### Band gap, volume per atom and lattice parameter c of crystals of space group Aem2

With PBE in SIESTA 5.4.2, the band gap, volume per atom and lattice parameter c were calculated for 7 crystals of space group Aem2. The table collects the results. The mean atomic mass is not a result of the calculations. It follows directly from the chemical formula.

| crystal | mean atomic mass (u) | band gap (eV) | volume per atom (Å³) | c (Å) |
|---|---|---|---|---|
| Ti2Si3Ge | 42 | 0.0 | 15.0 | 8.4489 |
| Mo2Si3Ge | 58 | 0.0 | 14.1 | 7.9966 |
| LiGaTeS | 59 | 0.8 | 25.9 | 11.3946 |
| GaInP2 | 62 | 0.9 | 24.0 | 11.4973 |
| InAgS2 | 72 | 0.0 | 25.9 | 11.7006 |
| ZnIn2Se4 | 87 | 0.9 | 28.6 | 11.7640 |
| W2Si3Ge | 87 | 0.0 | 14.2 | 7.9925 |

The largest volume per atom in the table belongs to ZnIn2Se4, at 28.6 Å³, and the smallest to Mo2Si3Ge, at 14.1 Å³. Sorting by lattice parameter c brings out a trend: the volume per atom is mostly larger where the lattice parameter c is larger, even if not in every case.

Against this tendency, Mo2Si3Ge has a larger lattice parameter c than W2Si3Ge (7.9966 Å against 7.9925 Å) but a smaller volume per atom (14.1 Å³ against 14.2 Å³). For the crystals that contain germanium, 3 in number, the mean volume per atom is 14.4 Å³. The rest come to 26.1 Å³.